All the values in the table below come from calculations, not measurements: PBEsol in VASP was used to work out the volume per atom and density of states near the Fermi level of 15 crystals that contain iridium. Bear in mind that these calculations cannot show whether every one of these crystals can be made. Some of them exist only on paper.

```
crystal             structure  volume per atom (Å³)  DOS within 0.2 eV of the Fermi level (states/eV per atom)
Ga6AgIr                 P-6m2                 17.13                                                        0.4
TiIrGe2                Pmn2_1                 15.83                                                        0.6
PtIr                CsCl type                 14.86                                                        1.5
Ir3Mo3SiGe2               P-6                 14.60                                                        0.9
Ti3Ir3Si2Ge               P-6                 14.49                                                        0.7
PdIr                    P-3m1                 14.35                                                        1.6
PtIr4                    I4/m                 14.26                                                        1.0
AlPtIr                   P3m1                 14.24                                                        0.4
Ti2PdIrSi4                 Pm                 14.19                                                        0.4
IrRuGe               P6_3/mmc                 13.95                                                        0.7
NiPtIr6                 P-6m2                 13.88                                                        1.7
IrWO6                  P4/mmm                 13.47                                                        0.4
BaIrO3       cubic perovskite                 12.92                                                        0.8
CrIr                   P4/mmm                 12.73                                                        0.9
NiIrSi                   Amm2                 12.62                                                        0.7
```

If we pick out the 4 crystals that contain platinum, their average density of states near the Fermi level is 1.1 states/eV per atom. For the others, it is 0.7 states/eV per atom. If you compare the density of states near the Fermi level with the volume per atom, you will not find any clear pattern here.